Using Quantum ESPRESSO, the maximum gap near the Fermi level and outward shift of the neighbours of 7 point defects in crystals that contain bismuth were calculated with PBE. The results are tabulated below.

\begin{tabular}{lrrrr}
\hline
crystal & crystal structure & defect & max. gap near the Fermi level (eV) & mean outward shift of neighbours (Å) \\
\hline
GaIn2BiO6 & R3 & In vacancy (site 1 of 2), cell of 29 atoms & 1.44 & 0.2 \\
Cs3BiSbBr9 & P3m1 & Br vacancy (next to 1 Sb), cell of 27 atoms & 1.19 & -0.3 \\
ScAlBi2O6 & R3 & Sc-on-Bi antisite (site 2 of 2), cell of 30 atoms & 3.05 & -0.2 \\
LuBi2ClO4 & P4/mmm & Bi vacancy, cell of 31 atoms & 1.91 & 0.3 \\
BiFeO3 & R3c & Fe vacancy, cell of 29 atoms & 0.45 & 0.2 \\
CuBiSeO & P4/nmm & Bi-on-Cu antisite, cell of 32 atoms & 0.42 & 0.2 \\
YGa2BiO6 & R3 & Ga vacancy (site 1 of 2), cell of 29 atoms & 2.38 & 0.2 \\
\hline
\end{tabular}

No clear relation between the maximum gap near the Fermi level and the outward shift of the neighbours is seen in this table. The Sc-on-Bi antisite in ScAlBi2O6 shows the largest maximum gap near the Fermi level of the table and the Bi-on-Cu antisite in CuBiSeO the smallest.